This entry covers 16 crystals of four elements. Their effective electron mass, mean nearest-neighbour distance and effective hole mass come from r2SCAN calculations run in the unnamed plane-wave code.

| crystal | structure | electron mass (mₑ) | mean nearest-neighbour distance (Å) | hole mass (mₑ) |
|---|---|---|---|---|
| TiSnP2N6 | Imm2 | 0.83 | 1.7101 | 0.897 |
| ThHfSi2O8 | I-4m2 | 1.87 | 1.7372 | 1.241 |
| SrMnSO6 | P312 | 1.32 | 1.7857 | 2.262 |
| HfZn2SiO6 | R3 | 0.38 | 1.8594 | 2.997 |
| NaLuTi2O6 | Amm2 | 1.62 | 1.9564 | 1.491 |
| RbLuTi2O6 | Amm2 | 2.12 | 1.9936 | 1.508 |
| LiAgB2S4 | I-4 | 0.44 | 2.0816 | 1.085 |
| GaB2SbP2 | P3m1 | 0.33 | 2.1220 | 0.229 |
| ScPSe2S2 | C2 | 1.02 | 2.1737 | 1.216 |
| ZrPbSeO2 | P4/mmm | 0.15 | 2.3840 | 0.184 |
| Rb4Ni3Pd3S8 | C2 | 1.05 | 2.5176 | 2.588 |
| Al3GaSb3P | R3m | 0.15 | 2.5178 | 0.216 |
| Li2Al2Te3Se | C2 | 0.37 | 2.5347 | 0.523 |
| Zr4NiPd3Sn4 | P-43m | 0.53 | 2.6927 | 0.509 |
| MgCd4Te4Se | R3m | 0.13 | 2.7717 | 0.276 |
| Cd2PbTe2Se | Cm | 0.34 | 2.7954 | 0.624 |

Of all the crystals listed, RbLuTi2O6 comes out with the largest effective electron mass (2.12 mₑ), while MgCd4Te4Se has the smallest (0.13 mₑ). A larger effective hole mass tends to come with a larger effective electron mass in this table. It does not hold for HfZn2SiO6 and ThHfSi2O8. Here the crystal with the larger effective hole mass, HfZn2SiO6 (2.997 mₑ against 1.241 mₑ), is also the one whose effective electron mass is smaller (0.38 mₑ against 1.87 mₑ).